Crystals of space group Ima2 that contain oxygen: lattice parameter c and band gap

The data set covers 7 crystals of space group Ima2 that contain oxygen. For each of them it gives the lattice parameter c and band gap, calculated with r2SCAN using the unnamed code.

| crystal | c (Å) | band gap (eV) |
|---|---|---|
| SiO2 | 5.102 | 6.5 |
| Ca2Sc2O5 | 5.670 | 4.2 |
| Ca2Ga2O5 | 5.352 | 3.0 |
| Lu2SO2 | 5.848 | 2.7 |
| Ca2In2O5 | 5.759 | 1.5 |
| Sr2In2O5 | 5.836 | 1.5 |
| Ba2In2O5 | 5.983 | 1.4 |

Across the table, a smaller band gap is mostly found in crystals whose lattice parameter c is larger. One exception is Lu2SO2: its lattice parameter c is larger than that of Ca2In2O5 (5.848 Å against 5.759 Å), yet its band gap is larger, at 2.7 eV against 1.5 eV. Of the entries, 3 contain indium. Their mean band gap is 1.5 eV, while the remaining crystals average 4.1 eV. Of all entries, SiO2 has the largest band gap (6.5 eV) and Ba2In2O5 the smallest (1.4 eV).